**Computed defect formation energy and outward shift of the neighbours across tungsten vacancies**

For 18 tungsten vacancies, we calculated defect formation energy and outward shift of the neighbours with PBE+D3(BJ), using VASP. The results are given in the following table.

| crystal | crystal structure | defect | defect formation energy (eV) | mean outward shift of neighbours (Å) |
|---|---|---|---|---|
| WMoSeS3 | P3m1 | W vacancy, cell of 23 atoms | 6.374 | 0.011 |
| TaWS4 | P-6m2 | W vacancy, cell of 23 atoms | 6.329 | 0.037 |
| WS2 | P6_3/mmc | W vacancy, +2.4% biaxial strain in the (0001) plane, cell of 23 atoms | 6.306 | 0.030 |
| W2Mo2Se3S5 | P3m1 | W vacancy (site 1 of 2), cell of 35 atoms | 6.209 | 0.045 |
| WSeS | P-3m1 | W vacancy (next to 6 S), cell of 35 atoms | 5.824 | 0.017 |
| TiWTe2S2 | P-6m2 | W vacancy, cell of 23 atoms | 5.746 | 0.035 |
| W2Mo2SeS7 | Cm | W vacancy (next to 4 S and 2 Se), cell of 23 atoms | 5.609 | -0.010 |
| TaW3Se4S4 | P3m1 | W vacancy (next to 6 S), cell of 35 atoms | 5.576 | 0.039 |
| W4Se5S3 | P3m1 | W vacancy (site 2 of 4), cell of 35 atoms | 5.294 | -0.011 |
| WMoO4 | P-6m2 | W vacancy, cell of 23 atoms | 5.108 | 0.069 |
| W3MoSe8 | P-6m2 | W vacancy (site 1 of 2), cell of 35 atoms | 4.887 | -0.041 |
| W4Se7S | P3m1 | W vacancy (site 2 of 4), cell of 35 atoms | 4.867 | -0.061 |
| TaW2MoSe8 | Pmm2 | W vacancy (site 2 of 2), cell of 23 atoms | 4.851 | -0.039 |
| W4Se3S5 | Pm | W vacancy (site 2 of 4), cell of 23 atoms | 4.782 | -0.034 |
| W2TeSe3 | P3m1 | W vacancy (next to 6 Se), cell of 23 atoms | 4.763 | -0.024 |
| W3MoTe4S4 | P3m1 | W vacancy (site 2 of 3), cell of 35 atoms | 3.530 | 0.005 |
| WMoTeSe3 | Imm2 | W vacancy (next to 2 Se and 4 Te), cell of 23 atoms | 3.007 | -0.105 |
| WTeS | P3m1 | W vacancy (site 1 of 4), cell of 35 atoms | 2.287 | -0.089 |

- The outward shift of the neighbours ranges from -0.105 Å for the W vacancy in WMoTeSe3 to 0.069 Å for the W vacancy in WMoO4.
- There is a general tendency for the defect formation energy to be higher in crystals whose outward shift of the neighbours is larger.
- Against this trend, the W vacancy in WMoO4 has a larger outward shift of the neighbours than the W vacancy in WMoSeS3 (0.069 Å versus 0.011 Å), and still the defect formation energy of the W vacancy in WMoO4 is lower: 5.108 eV against 6.374 eV.
- A further exception appears for the W vacancy in W3MoTe4S4 and the W vacancy in W3MoSe8. Here the W vacancy in W3MoTe4S4 has a larger outward shift of the neighbours, 0.005 Å compared with -0.041 Å, but a defect formation energy that is lower, 3.530 eV compared with 4.887 eV.

The defects are treated as neutral. Atoms added or removed are exchanged with the pure elements, and the energies are given on that basis.